**Computed distance to the site's neighbours, density of states near the Fermi level and change in volume per atom of selenium-doped crystals**

This table collects distance to the site's neighbours, density of states near the Fermi level and change in volume per atom for 16 selenium-doped crystals, each calculated with r2SCAN in VASP.

| crystal | crystal structure | defect | mean distance to neighbours (Å) | DOS within 0.4 eV of the Fermi level (states/eV per atom) | change in volume (%) |
|---|---|---|---|---|---|
| Tl5Te3 | I4/mcm | Se-doped, cell of 32 atoms | 3.49 | 0.38 | -1.153 |
| SrAg4Sb2 | R-3m | Se-doped, cell of 28 atoms | 3.17 | 0.18 | -0.879 |
| InTe | rock salt | Se-doped, cell of 32 atoms | 3.01 | 0.43 | -0.990 |
| In3AsP2 | P-3m1 | Se-doped, cell of 24 atoms | 2.86 | 0.38 | 1.186 |
| La2CuO4 | I4/mmm | Se-doped, cell of 35 atoms | 2.74 | 0.28 | 4.122 |
| Cs2TiPCl | P-6m2 | Se-doped, cell of 35 atoms | 2.63 | 0.50 | 1.321 |
| AlGa2Sb2P | P3m1 | Se-doped, cell of 24 atoms | 2.60 | 0.17 | -0.614 |
| Zr3O | R-3c | Se-doped, cell of 32 atoms | 2.54 | 0.59 | 3.613 |
| NbWC2 | P-6m2 | Se-doped, cell of 32 atoms | 2.51 | 0.31 | 4.325 |
| InPd5P | P4/mmm | Se-doped, cell of 28 atoms | 2.51 | 0.25 | 1.589 |
| Hf2TiCN2 | P3m1 | Se-doped, cell of 24 atoms | 2.47 | 0.29 | 5.059 |
| AlB3Sb2P2 | Cmm2 | Se-doped, cell of 32 atoms | 2.47 | 0.11 | 2.224 |
| HfTaN2 | P-6m2 | Se-doped, cell of 36 atoms | 2.44 | 0.33 | 3.867 |
| AlGaAsN | P3m1 | Se-doped, cell of 36 atoms | 2.43 | 0.07 | 0.636 |
| YB4 | P4/mbm | Se-doped, cell of 40 atoms | 2.09 | 0.13 | 4.584 |
| HfB2 | P6/mmm | Se-doped, cell of 24 atoms | 2.08 | 0.23 | 5.180 |

- On the whole, change in volume per atom runs against distance to the site's neighbours: where the distance to the site's neighbours is larger, the change in volume per atom tends to be smaller.
- Se-doped La2CuO4 and Se-doped AlGaAsN go against this: Se-doped La2CuO4 has the larger distance to the site's neighbours of the two (2.74 Å against 2.43 Å), yet its change in volume per atom is larger, 4.122 % against 0.636 %.
- Se-doped Tl5Te3 and Se-doped HfB2 mark the two ends of the range in distance to the site's neighbours, with 3.49 Å and 2.08 Å.
- The distance to the site's neighbours barely separates Se-doped HfTaN2 (2.44 Å) from Se-doped AlGaAsN (2.43 Å), whereas the change in volume per atom does: 3.867 % against 0.636 %.
- The 3 crystals that contain boron have a mean distance to the site's neighbours of 2.21 Å, the others one of 2.72 Å.